The table lists 8 crystals of the CsCl type that contain platinum with their densities of states near the Fermi level, calculated with WC in FLEUR MaX-R8.1. Geometries: relaxed earlier with PBEsol. Mean atomic masses are taken from the formulas, not from the calculations.

```
crystal,mean atomic mass (u),DOS within 0.2 eV of the Fermi level (states/eV per atom)
AlPt,111.03,0.33
MnPt,125.01,0.62
FePt,125.46,1.35
CoPt,127.01,1.69
ZnPt,130.23,0.46
ZrPt,143.15,0.98
PtSn,156.90,0.52
HfPt,186.79,0.78
```

The highest density of states near the Fermi level in the table is found for CoPt (1.69 states/eV per atom), the lowest for AlPt (0.33 states/eV per atom). No tendency linking the density of states near the Fermi level to the mean atomic mass can be made out from these values. Similar mean atomic mass, different density of states near the Fermi level: MnPt has 125.01 u and 0.62 states/eV per atom, CoPt has 127.01 u and 1.69 states/eV per atom.